This section collects formation energy, density and volume per atom for 12 crystals that contain gallium. The values are results of PBE calculations carried out with VASP 6.6.1. The mean atomic mass listed in the table is not a calculated result. It follows directly from the chemical formula.

```
crystal      structure  formation energy (eV/atom)  mean atomic mass (u)  density (g/cm³)  volume per atom (Å³)
GaInBiAs           R3m                       -0.11                 117.1            6.175                31.490
Ga5BiSb4         I-4m2                       -0.12                 104.5            5.655                30.677
AlGa4Sb5          Imm2                       -0.16                  91.5            5.047                30.095
Ga6Sb3As2P        P31m                       -0.21                  80.4            5.073                26.308
AlGa3Sb2As2       P3m1                       -0.23                  78.7            4.878                26.788
Ga5As2P2N           Pm                       -0.24                  57.4            4.780                19.953
GaInTeSe            C2                       -0.34                  97.8            5.353                30.329
GaAlAs2           Ima2                       -0.41                  61.6            4.329                23.644
Al2GaInAsP3         Cm                       -0.43                  50.8            3.697                22.813
ScAlGa2N4          R3m                       -0.73                  33.4            5.613                 9.889
ScAlGaN3          Cmmm                       -0.93                  30.6            5.046                10.074
GaInO2            Cmmm                       -1.30                  54.1            4.692                19.158
```

Among these crystals, GaInBiAs has the largest volume per atom (31.490 Å³), while ScAlGa2N4 has the smallest (9.889 Å³). There is a general tendency for the mean atomic mass to be higher in crystals whose volume per atom is larger. Against this trend, AlGa3Sb2As2 has a larger volume per atom than Ga6Sb3As2P (26.788 Å³ versus 26.308 Å³), and still the mean atomic mass of AlGa3Sb2As2 is lower: 78.7 u against 80.4 u. Crystals that contain nitrogen, of which there are 3, show a mean volume per atom of 13.305 Å³, while the other crystals average 26.811 Å³.